# Computed minimum direct gaps, crystals of three elements

For 15 crystals of three elements, minimum direct gaps were calculated with PW91, using ABINIT. The results are collected below. The calculations start from structures that had already been relaxed with PBE. Mean atomic masses are taken from the formulas, not from the calculations.

| crystal | structure | minimum direct gap (eV) | mean atomic mass (u) |
|---|---|---|---|
| TiSiO4 | Pmma | 3.349 | 23.32 |
| TiSiO4 | P-42_1m | 1.639 | 23.32 |
| ScAlO3 | R3c | 4.793 | 23.99 |
| ScAlN2 | C2/m | 2.449 | 24.99 |
| MgZnO2 | Pmn2_1 | 1.796 | 30.42 |
| GaAlN2 | P-4m2 | 2.653 | 31.18 |
| B4SbP3 | P-43m | 0.929 | 32.24 |
| MgGa2O4 | spinel | 3.120 | 32.54 |
| YAlO3 | P6_3/mmc | 3.928 | 32.78 |
| Zr3GeO8 | C2/m | 2.146 | 39.52 |
| Mg2Zn3S5 | R3m | 2.249 | 40.51 |
| SrZrO3 | cubic perovskite | 3.612 | 45.37 |
| ScIn3O6 | R3 | 2.111 | 48.54 |
| Hf3Si3N8 | R3 | 2.797 | 52.27 |
| TaInO4 | Cmmm | 2.454 | 59.96 |

- At 4.793 eV, the minimum direct gap of ScAlO3 is the largest in the table. At 0.929 eV, that of B4SbP3 is the smallest.
- Across these crystals, the minimum direct gap varies without a clear dependence on the mean atomic mass.
- For B4SbP3 the mean atomic mass is 32.24 u, for MgGa2O4 it is 32.54 u, almost the same. The minimum direct gap, by contrast, is 0.929 eV for B4SbP3 and 3.120 eV for MgGa2O4.